Films with (100) faces compared by work function and surface energy

We calculated the work function and surface energy of 6 films with (100) faces with PBE. The calculations used CP2K. The table gives the results.

| crystal | crystal structure | film | work function (eV) | surface energy (J/m²) |
|---|---|---|---|---|
| TaNbC2(100) | C2/m | 9.0 Å | 3.60 | 1.606 |
| Al4CuPt(100) | I422 | 9.2 Å | 4.24 | 1.334 |
| MnP(100) | Pnma | 10.4 Å | 4.72 | 2.334 |
| Ni2SiGe(100) | Pmn2_1 | 8.5 Å | 4.73 | 1.633 |
| Al4GaN5(100) | C2/m | 16.8 Å | 5.20 | 3.896 |
| MgZnO2(100) | Cmmm | 3.9 Å | 5.41 | 2.763 |

A trend links the two properties. When the surface energy is higher, the work function is usually larger as well. TaNbC2(100) and Al4CuPt(100) go against this trend. The surface energy of TaNbC2(100) is higher (1.606 J/m² against 1.334 J/m²). Yet its work function is smaller: 3.60 eV against 4.24 eV. The work function is largest for MgZnO2(100), at 5.41 eV, and smallest for TaNbC2(100), at 3.60 eV. TaNbC2(100) and Ni2SiGe(100) nearly match in surface energy: 1.606 J/m² against 1.633 J/m². In work function they do not: 3.60 eV against 4.73 eV.